### Computed minimum direct gaps for crystals of three elements

Calculations with PBE0 in the unnamed code have now been completed for 10 crystals of three elements, and the table presents the resulting minimum direct gaps. Structural relaxation had been carried out in advance with r2SCAN, and the resulting geometries were used as given. The mean atomic mass is included for reference. It is obtained from the formula and does not depend on the calculations.

```
crystal   structure  mean atomic mass (u)  minimum direct gap (eV)
YPO4       I4_1/amd                    31                      8.8
NaNbO3          R-3                    33                      6.4
Sr3Hf2O7     I4/mmm                    61                      6.2
LaAlO3         R-3c                    43                      6.1
KSbO3           R-3                    42                      5.6
Ca2SnO4        Imma                    38                      4.9
HfGe3O8       P-42m                    44                      4.4
HfSn3O8       P-42m                    55                      4.1
W2MoO9         Cmmm                    51                      2.7
In2TeS         Fmmm                    97                      0.9
```

The minimum direct gap ranges from 0.9 eV for In2TeS to 8.8 eV for YPO4. Where the minimum direct gap is larger, the mean atomic mass is usually lower. One departure from the trend concerns Sr3Hf2O7 and Ca2SnO4. With a minimum direct gap of 6.2 eV, Sr3Hf2O7 lies above Ca2SnO4 at 4.9 eV, but its mean atomic mass, 61 u, is higher than that of Ca2SnO4, 38 u.